This memo covers 7 crystals that contain zirconium. For each one the table gives the effective electron mass and elastic constant C13, calculated with PBE in VASP.

```
crystal     structure  electron mass (mₑ)  C13 (GPa)
Sr2ZrHfO6      P4/mmm                 0.5         74
Zr3Si3N8           R3                 1.0         96
ZrSi5C6          P31m                 0.6         94
KLaZr2O6       P4/mmm                 0.6         94
Sr3Zr2SnO9     P4/mmm                 0.4         75
Zr2Co2SbP         R3m                 2.2         99
ZrGe2SnO6      P4/mmm                 0.3         86
```

Elastic constant C13 and effective electron mass broadly move together. Most crystals with a higher elastic constant C13 also have a larger effective electron mass. I find that ZrGe2SnO6 and Sr2ZrHfO6 break the tendency. ZrGe2SnO6 has the higher elastic constant C13 (86 GPa to 74 GPa), while its effective electron mass, 0.3 mₑ, is smaller than that of Sr2ZrHfO6, 0.5 mₑ. The effective electron mass ranges from 0.3 mₑ for ZrGe2SnO6 to 2.2 mₑ for Zr2Co2SbP.